# Computed Fermi velocity and formation energy of selected crystals that contain lanthanum

We calculated the Fermi velocity and formation energy of 6 crystals that contain lanthanum with vdW-DF-cx, using SIESTA. The table shows the results.

```
crystal             mean Fermi velocity (×10⁵ m/s)  formation energy (eV/atom)
LaAu3 (Fm-3m)                                7.106                     -0.6543
LaIn3 (Cu3Au type)                           5.941                     -0.5033
La2AlCu (P4/mmm)                             3.253                     -0.1847
LaMg3 (Fm-3m)                                5.533                     -0.1165
LaSc3 (Fm-3m)                                2.464                      0.0924
Li3La (Fm-3m)                                2.091                      0.2336
```

The Fermi velocity ranges from 2.091 ×10⁵ m/s for Li3La to 7.106 ×10⁵ m/s for LaAu3. Crystals with a higher formation energy mostly have a lower Fermi velocity. LaMg3 goes against this tendency: its formation energy is higher than that of La2AlCu (-0.1165 eV/atom against -0.1847 eV/atom), yet its Fermi velocity is higher (5.533 ×10⁵ m/s against 3.253 ×10⁵ m/s).